**Crystals of two elements: calculated density and volume per atom**

This screening covered 11 crystals of two elements. Their density and volume per atom were computed with revPBE+D3 in GPAW and are collected in the table. Unlike the other columns, the mean atomic mass comes from the formula alone, not from the calculations.

| crystal | structure | density (g/cm³) | volume per atom (Å³) | mean atomic mass (u) |
|---|---|---|---|---|
| SnSe2 | CdI2 type | 5.7 | 26.9 | 92.2 |
| GeSe | Pnma | 5.1 | 24.6 | 75.8 |
| SnS2 | CdI2 type | 4.4 | 23.1 | 60.9 |
| TaSe2 | P6_3/mmc | 8.6 | 21.9 | 113.0 |
| GaP | wurtzite | 4.0 | 20.9 | 50.3 |
| TaS2 | P6_3/mmc | 7.1 | 19.1 | 81.7 |
| BeSe | zinc blende | 4.3 | 17.0 | 44.0 |
| ScF3 | ReO3 type | 2.5 | 16.6 | 25.5 |
| CuO | Cccm | 5.9 | 11.2 | 39.8 |
| SiC | wurtzite | 3.2 | 10.5 | 20.0 |
| SiC | P6_3mc | 3.2 | 10.5 | 20.0 |

In this set, a higher density generally comes with a higher mean atomic mass, although the relation is not strict. Compare CuO and SnS2. The density of CuO (5.9 g/cm³) is higher than that of SnS2 (4.4 g/cm³), but the mean atomic mass of CuO (39.8 u) is lower than that of SnS2 (60.9 u). The lower density of SnS2 despite its heavier atoms comes from the room they occupy. Each atom takes up 23.1 Å³, compared with 11.2 Å³ in CuO. Mean density: 5.9 g/cm³ for the 4 crystals that contain selenium, 4.3 g/cm³ for all others.